The table below gives densities of states near the Fermi level for 11 crystals of two elements, calculated with MS2 using VASP. The structures used here are not relaxed with the same method. They were relaxed earlier with LDA. The mean atomic mass is included for reference. It follows from the formula and involves no calculation of the crystal.

\begin{tabular}{lrr}
\hline
crystal & mean atomic mass (u) & DOS within 0.2 eV of the Fermi level (states/eV per atom) \\
\hline
PtGe (Pnma) & 133.86 & 0.237 \\
ZnAg3 (R-3m) & 97.25 & 0.247 \\
ZnCu3 (R-3m) & 64.00 & 0.273 \\
ZnAu3 (R-3m) & 164.07 & 0.281 \\
Al4Pt (Ccce) & 60.60 & 0.312 \\
PtPb4 (Ccce) & 204.78 & 0.374 \\
Cd4Pt (Ccce) & 128.94 & 0.394 \\
TiB (Pnma) & 29.34 & 0.448 \\
TiH (P4\_2/mmc) & 24.44 & 0.481 \\
PtSb4 (Ccce) & 136.42 & 0.580 \\
ZnPd3 (R-3m) & 96.16 & 0.782 \\
\hline
\end{tabular}

Within this set, there is no clear link between density of states near the Fermi level and mean atomic mass. Moving one element down a group of the periodic table gives ZnCu3 0.273 states/eV per atom, ZnAg3 0.247 states/eV per atom, ZnAu3 0.281 states/eV per atom. Here the density of states near the Fermi level shows no steady trend.